# Table of density of states near the Fermi level and work function for films with (11-20) faces

For 15 films with (11-20) faces, the table gives density of states near the Fermi level and work function as calculated with WC in Quantum ESPRESSO. Relaxation of the structures was done separately, with PBEsol.

| crystal | crystal structure | film | DOS within 0.2 eV of the Fermi level (states/eV per atom) | work function (eV) |
|---|---|---|---|---|
| Cs2TiPCl(11-20) | P-6m2 | 8.5 Å | 0.49 | 1.938 |
| Ca2N(11-20) | R-3m | 8.9 Å | 0.35 | 2.343 |
| NaMoO2(11-20) | R-3m | 8.5 Å | 0.37 | 2.425 |
| YB2(11-20) | – | 10 Å, Y at the surface | 0.48 | 3.007 |
| Zr2CN(11-20) | R-3m | 9.8 Å | 0.40 | 3.100 |
| LuScPCl(11-20) | R3m | 7.6 Å | 0.55 | 3.166 |
| ZrHf(11-20) | WC type | 4.8 Å | 1.25 | 3.375 |
| TaNbC(11-20) | P3m1 | 9.3 Å | 0.59 | 3.531 |
| TiN(11-20) | WC type | 10.1 Å | 0.70 | 3.652 |
| LaHg2(11-20) | P6/mmm | 12.5 Å | 0.86 | 3.896 |
| TaP(11-20) | WC type | 11.5 Å | 0.43 | 4.223 |
| Y2HfB6(11-20) | – | 10 Å, Hf at the surface | 0.55 | 4.237 |
| Al3Cd2B10(11-20) | – | 8 Å, Cd at the surface | 0.23 | 4.374 |
| MoP(11-20) | WC type | 11.2 Å | 0.71 | 4.617 |
| AlB2(11-20) | – | 8 Å, Al at the surface | 0.19 | 4.923 |

The density of states near the Fermi level ranges from 0.19 states/eV per atom for AlB2(11-20) to 1.25 states/eV per atom for ZrHf(11-20). In this table, work function and density of states near the Fermi level show no clear relation. Averaged over the 4 crystals that contain boron, the density of states near the Fermi level is 0.36 states/eV per atom, against 0.61 states/eV per atom for the others.